Crystals of space group P-1: band gap and mean nearest-neighbour distance

This table lists the band gap and mean nearest-neighbour distance of 8 crystals of space group P-1. All values were calculated with PBEsol in VASP.

| crystal | band gap (eV) | mean nearest-neighbour distance (Å) |
|---|---|---|
| Na5H7Se4O18 | 3.31 | 1.51 |
| BaCdAs2O7 | 2.57 | 1.84 |
| Sn2Sb2Te5 | 0.00 | 2.98 |
| Zn2AsO5 | 0.00 | 1.79 |
| Pd3PtSe4S4 | 0.00 | 2.29 |
| FeCuPt2F12 | 0.00 | 1.96 |
| MgAl4 | 0.00 | 2.84 |
| Pt2Te3Se | 0.00 | 2.62 |

Sn2Sb2Te5 has the largest mean nearest-neighbour distance in the table, at 2.98 Å. The smallest mean nearest-neighbour distance belongs to Na5H7Se4O18, at 1.51 Å. As a rule, the mean nearest-neighbour distance is smaller where the band gap is larger. This is a tendency, not a strict law. Compare BaCdAs2O7 with Zn2AsO5. Although BaCdAs2O7 has the larger band gap (2.57 eV, against 0.00 eV), its mean nearest-neighbour distance of 1.84 Å is larger than the 1.79 Å of Zn2AsO5.